The table lists 13 crystals that contain gallium together with their density, mean nearest-neighbour distance and band gap, calculated with PBE+D3(BJ) in CP2K. The mean atomic mass given in the table is not a result of the calculations but follows directly from the chemical formula.

<table>
<tr><th>crystal</th><th>density (g/cm³)</th><th>mean nearest-neighbour distance (Å)</th><th>band gap (eV)</th><th>mean atomic mass (u)</th></tr>
<tr><td>GaInP2 (P-4m2)</td><td>4.5</td><td>2.4253</td><td>0.886</td><td>61.62</td></tr>
<tr><td>Ga2SeS (P-3m1)</td><td>4.5</td><td>2.4166</td><td>1.052</td><td>62.62</td></tr>
<tr><td>Al2GaSb3 (I-4m2)</td><td>4.6</td><td>2.6647</td><td>0.772</td><td>81.49</td></tr>
<tr><td>AlGa2As3 (I-4m2)</td><td>4.7</td><td>2.4611</td><td>0.808</td><td>65.20</td></tr>
<tr><td>GaP (NiAs type)</td><td>5.0</td><td>2.5605</td><td>0.000</td><td>50.35</td></tr>
<tr><td>Ga3InAs4 (P-43m)</td><td>5.3</td><td>2.5029</td><td>0.000</td><td>77.96</td></tr>
<tr><td>AlGa4In3Sb8 (Cm)</td><td>5.4</td><td>2.6998</td><td>0.000</td><td>101.53</td></tr>
<tr><td>GaIn3As4 (R3m)</td><td>5.4</td><td>2.5791</td><td>0.000</td><td>89.23</td></tr>
<tr><td>GaIn2Sb2As (Imm2)</td><td>5.5</td><td>2.6293</td><td>0.000</td><td>102.97</td></tr>
<tr><td>Ga2AsN (R3m)</td><td>5.6</td><td>2.1071</td><td>0.000</td><td>57.09</td></tr>
<tr><td>AlGaCu2O4 (P-3m1)</td><td>5.6</td><td>1.8981</td><td>1.054</td><td>35.97</td></tr>
<tr><td>GaAlSb2 (R-3m)</td><td>6.0</td><td>2.8493</td><td>0.000</td><td>85.06</td></tr>
<tr><td>GaN (NiAs type)</td><td>7.0</td><td>2.1457</td><td>1.064</td><td>41.87</td></tr>
</table>

A similar band gap does not imply a similar density. For Ga2SeS and GaN the band gap is 1.052 eV and 1.064 eV, while the density is 4.5 g/cm³ and 7.0 g/cm³. No systematic dependence of the density on the band gap can be discerned among the crystals listed.